Calculations with MACE-MPA-0 in MACE provided the formation energy, volume per atom and density for the 13 crystals of space group P4/mmm in the following table. From the formula alone follows the mean atomic mass, so this column is not a calculated result.

```
crystal,formation energy (eV/atom),mean atomic mass (u),volume per atom (Å³),density (g/cm³)
Cs2SnPbI6,-1.133,135,51.2,4.390
InAs,0.155,95,24.5,6.426
Ba2LaAu3O6,-1.687,92,18.2,8.363
AlCoNi6,-0.201,55,11.1,8.158
BaMgSn2O6,-1.960,50,13.7,5.979
RbKIBr,-1.747,83,44.8,3.070
Ta3Co2Cu,-0.035,121,14.5,13.857
Mn6ZnHgCN,-0.096,62,12.1,8.512
TiRu2Mo,-0.291,86,14.5,9.888
Li6S2ICl,-1.325,27,20.5,2.171
Sr3Zr2HfO9,-3.407,51,14.6,5.827
Sr2NbBiS6,-0.948,67,26.6,4.186
RbCd4As3,-0.241,95,28.1,5.617
```

- Of all entries, Ta3Co2Cu has the highest density (13.857 g/cm³) and Li6S2ICl the lowest (2.171 g/cm³).
- There is a tendency for the volume per atom to be smaller where the density is higher.
- Compared with AlCoNi6, Ta3Co2Cu has the higher density (13.857 g/cm³ against 8.158 g/cm³), but its volume per atom, 14.5 Å³, is larger than the 11.1 Å³ of AlCoNi6.
- The higher density of Ta3Co2Cu comes from the mean atomic mass, 121 u compared with 55 u for AlCoNi6. This outweighs its larger volume per atom.
- Split by whether they contain iodine, the crystals give mean values of density of 3.210 g/cm³ for the 3 that do and 7.681 g/cm³ for those that do not.